# Mean nearest-neighbour distance and lattice parameter b across crystals of space group Pm that contain silicon

This table holds calculated values of the mean nearest-neighbour distance and lattice parameter b for 12 crystals of space group Pm that contain silicon. The calculations were done in the unnamed plane-wave code at the PBEsol level. The mean atomic mass is simply worked out from the formula, so it is not a result of the calculations.

| crystal | mean atomic mass (u) | mean nearest-neighbour distance (Å) | b (Å) |
|---|---|---|---|
| Ti4W3MoSi8 | 66 | 2.4917 | 3.9355 |
| Ti2IrRuSi4 | 63 | 2.4087 | 3.8635 |
| Zr3TiPt4Si4 | 101 | 2.5338 | 3.8607 |
| Nb3PtSi4 | 73 | 2.4782 | 3.7844 |
| NbCo4Ni3Si4 | 51 | 2.3152 | 3.6523 |
| VCo4Ni3Si4 | 48 | 2.3019 | 3.6504 |
| Pt2SiGe | 123 | 2.4486 | 3.6349 |
| TaCo4Ni3Si4 | 59 | 2.3151 | 3.6333 |
| Co3W3Si2GeSn | 98 | 2.3248 | 3.4794 |
| Ni5Pt2IrSi8 | 69 | 2.3010 | 3.4094 |
| Ni4SiGe3 | 60 | 2.3076 | 3.4070 |
| Si3Ge3N8 | 30 | 1.7622 | 2.9945 |

Crystals with a larger lattice parameter b mostly have a larger mean nearest-neighbour distance as well, although this is a tendency rather than a strict rule. Not every pair follows this. Although VCo4Ni3Si4 has a larger lattice parameter b than Co3W3Si2GeSn (3.6504 Å against 3.4794 Å), its mean nearest-neighbour distance is smaller (2.3019 Å against 2.3248 Å). The largest lattice parameter b in the table belongs to Ti4W3MoSi8 (3.9355 Å). The smallest lattice parameter b belongs to Si3Ge3N8 (2.9945 Å).